Calculated mean nearest-neighbour distance, density and band gap across crystals of four elements

The table lists the mean nearest-neighbour distance, density and band gap of 10 crystals of four elements, which we calculate with SOGGA11 in VASP. The column for mean atomic mass follows directly from each formula and involves no calculation of the crystal.

```
crystal     structure  mean nearest-neighbour distance (Å)  density (g/cm³)  band gap (eV)  mean atomic mass (u)
Mg2AlAgS4        Aem2                                 2.35             2.85           1.75                 38.96
CaAlAsO        P6_3mc                                 2.09             3.39           2.05                 39.50
CaAlSbO        P6_3mc                                 2.16             3.74           1.30                 51.20
Cd2SiSnP4         I-4                                 2.36             4.38           1.19                 61.94
CoNi2W2Si4       P3m1                                 2.38             8.31           0.00                 72.93
Zn2GeSnAs4        I-4                                 2.47             5.37           0.33                 77.72
CoPd2W2Si4       P3m1                                 2.42             8.91           0.00                 83.53
HfWSiC            R3m                                 2.31            11.35           0.00                100.61
CoPt2W2Si4       P3m1                                 2.45            10.66           0.00                103.23
CuAuPd4Sn2       Pmmm                                 2.81            11.47           0.00                115.45
```

A larger mean nearest-neighbour distance tends to go with a higher mean atomic mass in this set. One exception involves CoNi2W2Si4 and HfWSiC. The mean nearest-neighbour distance of CoNi2W2Si4 is larger (2.38 Å against 2.31 Å), but its mean atomic mass is lower (72.93 u against 100.61 u). The mean nearest-neighbour distance reaches its maximum for CuAuPd4Sn2 (2.81 Å) and its minimum for CaAlAsO (2.09 Å).